Computed minimum direct gaps for crystals that contain niobium

Values for minimum direct gaps of 12 crystals that contain niobium come from TPSS calculations run in Quantum ESPRESSO. The crystal structures used here were relaxed with PBE first. The mean atomic mass is not a computed result, it follows from the formula.

```
crystal                    minimum direct gap (eV)  mean atomic mass (u)
LiNbO3 (R3m)                                 3.868                 29.57
LiNbO3 (R3c)                                 3.719                 29.57
NaNbO3 (Amm2)                                3.222                 32.78
KNbO3 (Amm2)                                 3.203                 36.00
Na2TaNbO6 (R3)                               2.876                 41.58
LiNbO3 (P4mm)                                2.814                 29.57
LiNbO3 (R-3c)                                2.761                 29.57
LiNbO3 (cubic perovskite)                    2.630                 29.57
LaNbO4 (P-4m2)                               2.211                 49.30
YNbO4 (P-4m2)                                2.201                 40.97
LiNbS2 (P6_3/mmc)                            1.594                 40.99
Li2NbCo3O8 (R-3m)                            1.011                 29.40
```

The largest minimum direct gap belongs to LiNbO3 (R3m) (3.868 eV) and the smallest to Li2NbCo3O8 (1.011 eV). There is no clear relation between the mean atomic mass and the minimum direct gap in this table.